### Point defects in crystals that contain phosphorus: calculated change in volume per atom and density of states near the Fermi level

We calculated the change in volume per atom and density of states near the Fermi level of 13 point defects in crystals that contain phosphorus with r2SCAN, using VASP 6.6.1, and collect the results in the table below.

| crystal | crystal structure | defect | change in volume (%) | DOS within 0.4 eV of the Fermi level (states/eV per atom) |
|---|---|---|---|---|
| AlGa2Sb2P | P3m1 | Ge-doped, cell of 24 atoms | −2.26 | 0.2 |
| Nb4CoP | P4/mcc | B-doped, cell of 24 atoms | −1.57 | 0.8 |
| TaWMo2P4 | Amm2 | 8.33% S | −0.04 | 0.4 |
| NiWP | P-62m | S-doped, cell of 27 atoms | 0.04 | 0.6 |
| Ti2SbP | P6_3/mmc | 12.5% Cd | 0.05 | 0.5 |
| Ga6AsP2N3 | P3m1 | 5.56% Mg | 0.15 | 0.1 |
| Nb2PC | P6_3/mmc | 12.5% As | 0.65 | 0.3 |
| MoP | WC type | Lu-doped, cell of 36 atoms | 1.95 | 0.4 |
| In2PTe | R-3m | Cl-doped, cell of 28 atoms | 2.43 | 0.3 |
| MoP2 | Cmc2_1 | 12.5% Ag | 2.52 | 0.3 |
| LaRu2P2 | I4/mmm | 25% Ag | 3.61 | 0.6 |
| TaNbMo2P4 | Amm2 | Pb-doped, cell of 24 atoms | 4.68 | 0.4 |
| Ga2In2Sb3P | R3m | 25% Pb | 5.35 | 0.2 |

Among the crystals considered, Ga2In2Sb3P with 25% Pb has the largest change in volume per atom (5.35 %), whereas Ge-doped AlGa2Sb2P has the smallest change in volume per atom (−2.26 %). Within this set, the density of states near the Fermi level and the change in volume per atom show no clear relation to each other.